## Band gap and effective electron mass of single layers

Here you find 11 single layers with their band gap and effective electron mass, all calculated with r2SCAN+D4 using VASP 6.6.1. I took crystal structures that had already been relaxed with PBE+D3(BJ).

| crystal | band gap (eV) | electron mass (mₑ) |
|---|---|---|
| BiSbTe3 | 1.09 | 0.1 |
| Bi3SbTe6 | 1.21 | 0.1 |
| Sb4Te3Se3 | 0.90 | 0.2 |
| InSbSe3 | 1.00 | 0.2 |
| GaSe | 2.54 | 0.2 |
| GaIn3Se4 | 2.05 | 0.2 |
| InSe | 2.11 | 0.2 |
| In6TeSe4S | 1.96 | 0.2 |
| Ga2In4Se5S | 2.03 | 0.2 |
| MgAl2S4 | 2.59 | 0.3 |
| LiIO4 | 3.10 | 1.1 |

I see a tendency for effective electron mass and band gap to go up together, with some exceptions. Compare Sb4Te3Se3 with Bi3SbTe6: with effective electron mass values of 0.2 mₑ and 0.1 mₑ, the effective electron mass of Sb4Te3Se3 is larger. Its band gap, however, is smaller, at 0.90 eV against 1.21 eV. The 4 crystals that contain antimony have a mean band gap of 1.05 eV. For the others the mean is 2.34 eV. The band gap ranges from 0.90 eV for Sb4Te3Se3 up to 3.10 eV for LiIO4.